**Formation energy and mean nearest-neighbour distance of crystals that contain lead**

We ran r2SCAN calculations in VASP for 9 crystals that contain lead. The table gives the resulting formation energy and mean nearest-neighbour distance for each of them.

| crystal | formation energy (eV/atom) | mean nearest-neighbour distance (Å) |
|---|---|---|
| LiGaPb2O6 (P-31m) | -1.287 | 2.054 |
| ZnCu2PbS4 (Ama2) | -0.429 | 2.344 |
| ZrTi2Pb3O9 (Pmm2) | -2.634 | 2.024 |
| ZnSn2Pb3S6 (P4mm) | -0.537 | 2.637 |
| Ta5Ge3PbC3 (P3m1) | 0.181 | 2.277 |
| SrTi2PbO6 (P4/mmm) | -3.031 | 2.121 |
| HfPbBi2O6 (Pmm2) | -1.848 | 2.131 |
| GeSn3Pb3 (Cm) | 0.131 | 2.805 |
| InPbBiTe4 (I-4m2) | -0.239 | 3.014 |

On the whole, a larger mean nearest-neighbour distance tends to come with a higher formation energy. ZnSn2Pb3S6 and Ta5Ge3PbC3 go against this tendency. With a mean nearest-neighbour distance of 2.637 Å, ZnSn2Pb3S6 is above Ta5Ge3PbC3 (2.277 Å), while the formation energy of ZnSn2Pb3S6, -0.537 eV/atom, is lower than that of Ta5Ge3PbC3, 0.181 eV/atom.